### Minimum direct gaps for crystals that contain calcium

For 6 crystals that contain calcium we calculated the minimum direct gaps with PBEsol in FLEUR. The values are set out in the following table. The crystal structures were relaxed beforehand with PBE. Mean atomic masses are taken from the formulae rather than from the calculations.

| crystal | minimum direct gap (eV) | mean atomic mass (u) |
|---|---|---|
| CaBi2O4 (Imma) | 1.80 | 74.58 |
| CaMg2N2 (P-3m1) | 1.97 | 23.34 |
| Ca4PdO6 (R-3c) | 1.76 | 32.98 |
| CaS (rock salt) | 3.08 | 36.07 |
| Ca3Se2S (P-6m2) | 2.59 | 51.71 |
| BaCaZr2O6 (Imm2) | 3.65 | 45.59 |

At the top of the range for minimum direct gap is BaCaZr2O6, with 3.65 eV. At the bottom is Ca4PdO6, with 1.76 eV. Comparing mean atomic mass with minimum direct gap across the table shows no obvious pattern.